# Maximum shift of a host atom and density of states near the Fermi level of point defects in crystals that contain chromium

The table lists maximum shift of a host atom and density of states near the Fermi level for 16 point defects in crystals that contain chromium. All values were calculated with r2SCAN in the unnamed code.

```
crystal    crystal structure                                      defect  max. shift of a host atom (Å)  DOS within 0.4 eV of the Fermi level (states/eV per atom)
CrAg2O2                P-3m1                Cr vacancy, cell of 34 atoms                           0.25                                                       0.22
Cr2FeS4               spinel                Cr vacancy, cell of 27 atoms                           0.14                                                       0.26
CrMoCN                 P-6m2           C-on-N antisite, cell of 32 atoms                           0.01                                                       0.37
Nb2CrWN2                P4mm  Nb vacancy (site 2 of 2), cell of 23 atoms                           0.09                                                       0.39
Nb2Cr2CN              P2_1/m            H interstitial, cell of 25 atoms                           0.08                                                       0.40
CrMo3C2N2              P-6m2           N-on-C antisite, cell of 32 atoms                           0.05                                                       0.41
TiCrMo2B4               Amm2                Mo vacancy, cell of 23 atoms                           0.09                                                       0.43
TiCrC2                  R-3m         Ti-on-Cr antisite, cell of 28 atoms                           0.05                                                       0.48
NbCrW2P2                P4mm          W-on-Nb antisite, cell of 24 atoms                           0.03                                                       0.50
CrMo3N4                P-6m2            H interstitial, cell of 33 atoms                           0.05                                                       0.54
CrB                     Cmcm                Cr vacancy, cell of 23 atoms                           0.05                                                       0.58
CrAl                  P4/nmm                Al vacancy, cell of 31 atoms                           0.12                                                       0.62
Cr3B2                 P4/mbm          Cr-on-B antisite, cell of 30 atoms                           0.15                                                       0.68
Cr2Tl                 I4/mmm         Tl-on-Cr antisite, cell of 27 atoms                           0.24                                                       0.82
NbCr2            cubic Laves         Cr-on-Nb antisite, cell of 24 atoms                           0.05                                                       0.89
HfCr2               P6_3/mmc                Hf vacancy, cell of 35 atoms                           0.12                                                       0.99
```

The highest density of states near the Fermi level is found for the Hf vacancy in HfCr2 (0.99 states/eV per atom), the lowest for the Cr vacancy in CrAg2O2 (0.22 states/eV per atom). In this table, the density of states near the Fermi level does not follow the maximum shift of a host atom in any clear way.